# Overview of band gap, electron affinity and ionisation energy in single layers

This table lists the band gap, electron affinity and ionisation energy of 9 single layers, as calculated with PBE+SOC in VASP. Relaxation of the structures had been done with PBEsol in advance.

```
crystal	band gap (eV)	electron affinity (eV)	ionisation energy (eV)
InS	2.02	4.4	6.4
SnS2	1.60	4.4	6.0
PbBi2Se4	0.54	5.3	5.8
CdBi2Se4	0.56	5.1	5.7
GeS2	1.52	4.1	5.6
SiS2	1.71	3.8	5.5
InTe	1.56	3.7	5.3
GeC	2.14	2.7	4.8
GeSnC2	1.69	2.9	4.6
```

With 2.14 eV, GeC has the largest band gap listed, while PbBi2Se4 has the smallest at 0.54 eV. Crystals with a larger electron affinity mostly have a smaller band gap. One exception is InS: its electron affinity is larger than that of InTe (4.4 eV against 3.7 eV), yet its band gap is larger (2.02 eV against 1.56 eV).